# Crystals that contain chlorine: effective hole masses

The table below lists the effective hole masses of 6 crystals that contain chlorine, calculated with PBE+D3 in SIESTA. The mean atomic mass is not a product of the calculations. It is fixed by the chemical formula.

| crystal | structure | mean atomic mass (u) | hole mass (mₑ) |
|---|---|---|---|
| KNaLi2I2Cl2 | R3m | 50.1 | 0.8 |
| Cs2CdSnBr5Cl | Amm2 | 93.2 | 0.2 |
| Cs2BaSnBr5Cl | Amm2 | 95.7 | 0.3 |
| NaAgBrCl | R3m | 61.6 | 1.2 |
| BaClF | P4/nmm | 63.9 | 1.7 |
| Cs2SnPbBr5Cl | Amm2 | 102.7 | 0.1 |

In most cases, a crystal with a higher mean atomic mass has a smaller effective hole mass. BaClF and KNaLi2I2Cl2 run against this tendency. BaClF has the higher mean atomic mass of the two (63.9 u against 50.1 u), yet its effective hole mass is larger (1.7 mₑ against 0.8 mₑ). BaClF shows the largest effective hole mass, 1.7 mₑ, whereas Cs2SnPbBr5Cl shows the smallest, 0.1 mₑ.